# Calculated minimum direct gaps for crystals that contain aluminium

For 11 crystals that contain aluminium, HSE03 calculations in VASP 6.6.1 yield the minimum direct gaps shown in the table. The crystal structures come from an earlier relaxation with PBEsol. The mean atomic mass does not come from the calculations. It follows directly from the formula.

```
crystal                    minimum direct gap (eV)  mean atomic mass (u)
ScAlTeC (R3m)                                1.413                  52.9
AlBN2 (P-4m2)                                4.145                  16.5
InAlSb2 (P-4m2)                              1.127                  96.3
AlIn2N3 (P-3m1)                              2.109                  49.8
GaAlSb2 (Cm)                                 0.939                  85.1
AlGa3Sb4 (Cm)                                0.858                  90.4
AlIn2P3 (Cc)                                 2.090                  58.3
AlBiO3 (cubic perovskite)                    2.747                  56.8
BaTiAl2O6 (P2_1/m)                           3.206                  33.5
AlCuAsCl (R3m)                               2.084                  50.2
Y2ScAlO6 (R3)                                6.094                  34.6
```

Y2ScAlO6 tops the table in minimum direct gap with 6.094 eV. AlGa3Sb4 sits at the bottom with 0.858 eV. In general, where the minimum direct gap is larger, the mean atomic mass is lower.

One exception is AlIn2P3 compared with ScAlTeC. Its minimum direct gap is larger (2.090 eV against 1.413 eV), while its mean atomic mass is higher (58.3 u against 52.9 u). Splitting the table, the 3 crystals that contain oxygen give a mean minimum direct gap of 4.016 eV, the remaining ones 1.846 eV.